## Crystals of space group Cm, band gaps from calculation

For 9 crystals of space group Cm, the band gaps given below were calculated with LDA using GPAW. Structures had previously been relaxed with PBEsol. Unlike the other quantities, the mean atomic mass is taken from the formula rather than calculated.

```
crystal,band gap (eV),mean atomic mass (u)
MgZn2CdTe4,1.0,97.2
Al2In3SbAs4,0.2,82.0
Mg2ZnCdO4,0.7,36.3
ScSbTe2S,0.0,90.8
ZrHfTi2Si8,0.0,49.2
Si3Ge3PbC,0.0,65.2
Zn4CdTe5,0.8,101.2
Ni3Sn2Sb2,0.0,93.9
MgZn2O3,1.5,33.8
```

For the 4 crystals that contain zinc, the mean band gap is 1.0 eV, against 0.0 eV for the others. The table shows no clear relation between band gap and mean atomic mass.